# Computed electron affinity, ionisation energy and band gap of films that contain gallium

We calculated the electron affinity, ionisation energy and band gap of 13 films that contain gallium with PBEsol+D3(BJ) in SIESTA 5.4.2. The table gives the values. Structural relaxation had been carried out earlier with PBEsol, and the relaxed structures were used as given.

| crystal | crystal structure | film | electron affinity (eV) | ionisation energy (eV) | band gap (eV) |
|---|---|---|---|---|---|
| Ga3As2P(100) | Pmn2_1 | 4.0 Å | 3.58 | 5.259 | 1.7 |
| Ga2AsP(11-20) | R3m | 3.9 Å | 3.59 | 5.300 | 1.7 |
| AlGa2Sb3(100) | Imm2 | 4.3 Å | 3.63 | 4.827 | 1.2 |
| GaInP2(100) | Pmn2_1 | 4.0 Å | 3.64 | 5.473 | 1.8 |
| Ga4InSb4P(010) | Cm | 8.6 Å | 3.83 | 4.580 | 0.8 |
| GaIn3N4(010) | Cm | 3.4 Å | 3.93 | 5.351 | 1.4 |
| Al2GaIn2As5(11-20) | R3m | 8.3 Å | 3.94 | 5.073 | 1.1 |
| Al3GaInAs5(100) | Imm2 | 8.1 Å | 4.10 | 5.025 | 0.9 |
| Ga2InSb2P(100) | I-4m2 | 8.5 Å | 4.17 | 4.355 | 0.2 |
| InGaZnO4(11-20) | R3m | 5.0 Å | 4.61 | 5.828 | 1.2 |
| GaIn2P3(100) | I-4m2 | 6.1 Å | 4.71 | 5.063 | 0.4 |
| AlGaO3(11-20) | R3c | 7.3 Å | 4.83 | 7.048 | 2.2 |
| Ga2O3(100) | C2/m | 6.0 Å | 4.91 | 7.080 | 2.2 |

Across the table, the ionisation energy was generally higher for crystals whose band gap was larger. Comparing Ga3As2P(100) with InGaZnO4(11-20) went against the tendency: the band gap of Ga3As2P(100) was larger (1.7 eV against 1.2 eV), yet its ionisation energy was lower (5.259 eV against 5.828 eV). Among the crystals in the table, 8 contain indium. Their mean band gap came to 1.0 eV, while the remaining crystals averaged 1.8 eV.